## Electron affinity, mean nearest-neighbour distance and ionisation energy of films that contain titanium

For 14 films that contain titanium, the electron affinity, mean nearest-neighbour distance and ionisation energy were calculated with r2SCAN. The calculations were run in the unnamed plane-wave code, and the results are collected in the table below.

| crystal | crystal structure | film | electron affinity (eV) | mean nearest-neighbour distance (Å) | ionisation energy (eV) |
|---|---|---|---|---|---|
| TiSiO4(100) | Cmmm | 9.4 Å | 6.73 | 1.774 | 7.785 |
| TiGeO4(010) | Cmmm | 6.4 Å | 5.96 | 1.839 | 8.209 |
| TiWO5(100) | Pmn2_1 | 5.7 Å | 5.25 | 1.775 | 7.237 |
| TiO2(010) | Pbca | 4.6 Å | 4.61 | 1.821 | 8.422 |
| BaTiAg2S4(010) | I222 | 3.5 Å | 4.01 | 2.428 | 5.949 |
| TiNiGe(110) | half-Heusler | 11.9 Å | 3.99 | 2.384 | 4.276 |
| TiS2(100) | Pca2_1 | 12.2 Å | 3.96 | 2.331 | 4.845 |
| BaTiS4(001) | C2/c | 13.9 Å | 3.87 | 2.320 | 5.441 |
| TiZnO3(10-11) | R-3 | 8.4 Å | 3.79 | 1.856 | 6.917 |
| KLaTi2O6(100) | I-42m | 10.9 Å | 3.61 | 1.994 | 6.415 |
| ZrTiO4(100) | Pmn2_1 | 5.8 Å | 3.22 | 1.842 | 7.817 |
| ZrTiVN3(11-20) | P3m1 | 9.1 Å | 2.79 | 2.012 | 2.816 |
| K2TiF6(10-10) | P-3m1 | 9.9 Å | 2.39 | 2.058 | 7.845 |
| SrCaTi2O6(100) | I-42m | 5.5 Å | 2.19 | 1.948 | 5.829 |

The mean nearest-neighbour distance ranges from 1.774 Å for TiSiO4(100) to 2.428 Å for BaTiAg2S4(010). Crystals with a higher ionisation energy tend to have a smaller mean nearest-neighbour distance. The tendency does not hold for BaTiAg2S4(010) and ZrTiVN3(11-20): BaTiAg2S4(010) has the higher ionisation energy, 5.949 eV against 2.816 eV, but a larger mean nearest-neighbour distance, 2.428 Å against 2.012 Å.